Below you'll find 16 crystals with the rock-salt structure with their volume per atom and density. These are calculated values. The method was PBEsol, run in the unnamed code.

| crystal | volume per atom (Å³) | density (g/cm³) |
|---|---|---|
| LiF | 8.05 | 2.7 |
| MoN | 9.89 | 9.2 |
| GeC | 10.20 | 6.9 |
| NaF | 12.40 | 2.8 |
| NiS | 12.58 | 6.0 |
| CaO | 13.54 | 3.4 |
| NiSe | 14.70 | 7.8 |
| ThN | 16.82 | 12.1 |
| ScS | 17.04 | 3.8 |
| KF | 18.68 | 2.6 |
| YS | 20.35 | 4.9 |
| RbF | 22.06 | 3.9 |
| CdSe | 22.28 | 7.1 |
| ThTe | 30.35 | 9.8 |
| LaSb | 33.58 | 6.4 |
| TlBr | 35.27 | 6.7 |

The volume per atom ranges from 8.05 Å³ for LiF to 35.27 Å³ for TlBr. I see no clear relation between density and volume per atom in this table. The density of a crystal is its mean atomic mass divided by its volume per atom. With u and Å³ as units, the ratio times 1.6605 is in g/cm³. The series LiF 8.05 Å³, NaF 12.40 Å³, KF 18.68 Å³, RbF 22.06 Å³ changes only one element, down the periodic table. The volume per atom rises throughout.